**Silver-doped crystals that contain oxygen: maximum atomic spin moment and gap between filled and empty levels**

Using the unnamed code with PBEsol, we computed the maximum atomic spin moment and gap between filled and empty levels of 11 silver-doped crystals that contain oxygen. The table summarizes the results.

```
crystal    crystal structure                                                               defect  max. spin moment of an atom (μB)  gap between filled and empty levels (eV)
ZnAl2O4               spinel                                           Ag-doped, cell of 56 atoms                               0.4                                     0.000
Ti3PbO7               P2_1/m                                           Ag-doped, cell of 44 atoms                               0.4                                     0.062
Ba2LaTaO6               C2/m                                           Ag-doped, cell of 40 atoms                               0.3                                     0.289
BiFeO3                   R3c                                           Ag-doped, cell of 30 atoms                               3.5                                     0.203
ZnSiO3                   R-3                                           Ag-doped, cell of 40 atoms                               0.4                                     0.000
CaAl2O4               P2_1/m                                           Ag-doped, cell of 28 atoms                               0.4                                     0.400
Al2O3                   R-3c                                           Ag-doped, cell of 70 atoms                               0.7                                     0.639
Mg2GeO4               spinel                                           Ag-doped, cell of 56 atoms                               0.4                                     0.000
MgZnO2                Pmn2_1                                           Ag-doped, cell of 32 atoms                               0.3                                     0.000
Zn3CdSO3                  Pm  Ag-doped, +1.5% biaxial strain in the (001) plane, cell of 32 atoms                               0.3                                     0.115
Cd2SnO4                 Pbam                                           Ag-doped, cell of 28 atoms                               0.4                                     0.000
```

Mean gap between filled and empty levels: 0.346 eV for the 3 crystals that contain aluminium, 0.084 eV for the others. Here the gap between filled and empty levels does not follow the maximum atomic spin moment in any obvious way.